**The minimum optical phonon frequency and elastic constant C11 of crystals of three elements**

We calculate the minimum optical phonon frequency and elastic constant C11 of 12 crystals of three elements with PET-OMAD-S, using UPET 0.3.1, and collect the values in the table below.

| crystal | structure | min. optical phonon at Γ (cm⁻¹) | C11 (GPa) |
|---|---|---|---|
| V2WP3 | P-62c | 160 | 291.7 |
| Ti4VC5 | R-3m | 140 | 470.5 |
| LiHfPd2 | Heusler | 122 | 133.1 |
| CuAgSn | I4mm | 93 | 80.3 |
| TaNbSi2 | R-3m | 92 | 230.9 |
| ScInAu2 | Heusler | 73 | 126.2 |
| YGa5N6 | P-3m1 | 67 | 388.9 |
| TaRuN | P4/nmm | 62 | 511.1 |
| In2B3N5 | R3m | 30 | 212.6 |
| Si5GeC4 | P3m1 | 22 | 325.5 |
| Zn3SnTe4 | P4/mmm | -34 | 84.7 |
| V6SbN2 | P312 | -116 | 209.4 |

Across the table, the elastic constant C11 gives no clear indication of the minimum optical phonon frequency. Splitting the table, we find a mean minimum optical phonon frequency of 11 cm⁻¹ for the 4 crystals that contain nitrogen and of 84 cm⁻¹ for the rest. The minimum optical phonon frequency ranges from -116 cm⁻¹ for V6SbN2 to 160 cm⁻¹ for V2WP3.

A negative value in this table stands for an imaginary frequency, and it indicates that the structure does not remain stable in this form.